Worked example: ionisation energy, surface energy, band gap and mean nearest-neighbour distance of films that contain chlorine

The table below lists the ionisation energy, surface energy, band gap and mean nearest-neighbour distance of 14 films that contain chlorine, all calculated with PBEsol in Quantum ESPRESSO.

```
crystal	crystal structure	film	ionisation energy (eV)	surface energy (J/m²)	band gap (eV)	mean nearest-neighbour distance (Å)
CsCl(001)	rock salt	10.4 Å	5.84	0.1	4.74	3.41
NaAgCl2(110)	P4/mmm	11.0 Å	5.07	0.2	1.36	2.71
Li2AgCl3(010)	Immm	13.1 Å	5.64	0.2	2.79	2.53
LiCl(001)	rock salt	15.4 Å	7.05	0.2	5.95	2.49
LaCl3(0001)	P6_3/m	4.3 Å	8.27	0.2	4.87	2.77
BaCl2(111)	fluorite	12.5 Å	7.12	0.2	5.44	3.12
BaCSNCl(010)	P2_1/m	4.6 Å	6.49	0.2	4.15	1.94
MnZnCl2F2(100)	Cmmm	13.6 Å	6.28	0.2	0.91	2.14
Sb2PClO(100)	P4/nmm	3.9 Å	4.95	0.2	0.74	2.38
RbKCl2(11-20)	R-3m	11.3 Å	5.71	0.3	4.33	3.09
CsSrCl3(110)	Cmcm	16.5 Å	6.69	0.3	4.77	2.93
Na3YCl6(11-20)	R-3	10.5 Å	7.00	0.3	4.40	2.61
SrCaPCl(110)	P4/mmm	9.1 Å	3.39	0.3	0.68	2.85
Zn2NCl(010)	Pna2_1	7.3 Å	6.28	0.8	2.25	1.95
```

Reading down the band gap column, LiCl(001) has the largest value at 5.95 eV, and SrCaPCl(110) has the smallest at 0.68 eV. There is a clear tendency here: where the ionisation energy is higher, the band gap is usually larger too. An exception appears with BaCSNCl(010) and CsCl(001). Although BaCSNCl(010) has the higher ionisation energy (6.49 eV against 5.84 eV), its band gap of 4.15 eV is smaller than the 4.74 eV of CsCl(001). Here is one more exception to the tendency. Compare MnZnCl2F2(100) (ionisation energy: 6.28 eV, band gap: 0.91 eV) with Li2AgCl3(010) (ionisation energy: 5.64 eV, band gap: 2.79 eV). Of the two, MnZnCl2F2(100) has the higher ionisation energy, but its band gap is smaller.